## Calculated mean nearest-neighbour distance and density of crystals of 5 elements

This table covers 10 crystals of 5 elements. Its columns give the mean nearest-neighbour distance and density, computed with PBE using CP2K. The mean atomic mass is given by the composition. The calculations do not produce it.

| crystal | mean nearest-neighbour distance (Å) | density (g/cm³) | mean atomic mass (u) |
|---|---|---|---|
| TaNbGe2BiSb (Imm2) | 2.806 | 10.2 | 125 |
| Al2GaInSb2As2 (Fmm2) | 2.591 | 4.6 | 79 |
| ZrHf3SiCN2 (Pm) | 2.328 | 10.5 | 87 |
| Co2Ni4PtIrSi8 (Pm) | 2.316 | 7.8 | 60 |
| TaW3Mo2B2P2 (Pm) | 2.264 | 12.6 | 101 |
| HfTi2Nb3C5N (Cm) | 2.180 | 7.9 | 52 |
| Sr4ZrHf2TiO12 (P4/m) | 2.158 | 6.3 | 52 |
| Sr3HfTiSnO9 (Amm2) | 2.150 | 6.2 | 50 |
| SrCa2Zr2Nb2O12 (R-3m) | 2.136 | 4.5 | 38 |
| K2NaTaNb2O9 (Pm) | 2.069 | 5.2 | 41 |

In the table, TaNbGe2BiSb has the largest mean nearest-neighbour distance. That value is 2.806 Å. At the other end sits K2NaTaNb2O9, with 2.069 Å. Put the mean nearest-neighbour distance next to the mean atomic mass. Where the mean nearest-neighbour distance is larger, the mean atomic mass is mostly higher as well. Compare Al2GaInSb2As2 with TaW3Mo2B2P2. The mean nearest-neighbour distance is 2.591 Å for Al2GaInSb2As2 and 2.264 Å for TaW3Mo2B2P2. The mean atomic mass is 79 u for Al2GaInSb2As2 and 101 u for TaW3Mo2B2P2. So here the trend breaks, since the mean atomic mass of Al2GaInSb2As2 is lower.